The table gives change in volume per atom and distance to the site's neighbours for 8 point defects in crystals that contain silicon, calculated with PBE in the unnamed plane-wave code.

| crystal | crystal structure | defect | change in volume (%) | mean distance to neighbours (Å) |
|---|---|---|---|---|
| SiC | P6_3mc | 25% N | -1.481 | 1.8810 |
| TiSiGe | F222 | Ga-doped, cell of 36 atoms | 0.137 | 2.7415 |
| Zr2Hf2Si4Se3S | I4mm | As-doped, cell of 48 atoms | 0.185 | 2.7157 |
| CoNi3Si4 | R3 | 6.25% Al | 0.381 | 2.5975 |
| CrCo2Si | Heusler | As-doped, cell of 32 atoms | 0.928 | 2.4641 |
| Co2NiSi6 | P-3m1 | As-doped, cell of 36 atoms | 0.995 | 2.3516 |
| SiGe4Sn | P3m1 | Sb-doped, cell of 24 atoms | 3.432 | 2.7245 |
| Si7SnC8 | P3m1 | 14.3% In | 6.079 | 2.1921 |

Knowing the distance to the site's neighbours of a crystal here says little about its change in volume per atom. The distance to the site's neighbours is largest for Ga-doped TiSiGe and smallest for SiC with 25% N. For As-doped Zr2Hf2Si4Se3S and Sb-doped SiGe4Sn the distances to the site's neighbours are nearly equal, 2.7157 Å and 2.7245 Å, while the changes in volume per atom differ clearly, 0.185 % and 3.432 %.